## Table of elastic constant C44 and transverse speed of sound: crystals of three elements

I used UPET 0.3.1 with PET-MAD-S 1.6 to calculate the elastic constant C44 and transverse speed of sound of the 8 crystals of three elements in this table.

```
crystal            C44 (GPa)  transverse speed of sound (km/s)
AgHF2 (R-3m)            1.76                             0.856
CsTlI2 (P-3m1)         10.10                             1.002
NbCu3S4 (P-43m)        20.24                             2.555
Nb2PbO6 (P-31m)        36.32                             2.586
HfTiSi (P6_3/mmc)      75.61                             2.902
TiWGe2 (P4mm)          68.60                             2.968
Na3SiH7 (P4/mbm)       14.18                             3.000
HfWC2 (P4/mmm)        109.82                             3.248
```

The elastic constant C44 ranges from 1.76 GPa for AgHF2 to 109.82 GPa for HfWC2. Sorting by transverse speed of sound roughly sorts by elastic constant C44 too, since higher transverse speeds of sound tend to come with higher elastic constants C44. I note Na3SiH7 against Nb2PbO6 as an exception: the transverse speed of sound is 3.000 km/s vs. 2.586 km/s, so the transverse speed of sound of Na3SiH7 is higher, while its elastic constant C44, 14.18 GPa, is lower than the 36.32 GPa I get for Nb2PbO6. The transverse speed of sound is almost equal for TiWGe2 and Na3SiH7, 2.968 km/s against 3.000 km/s, yet the elastic constant C44 differs clearly, 68.60 GPa against 14.18 GPa.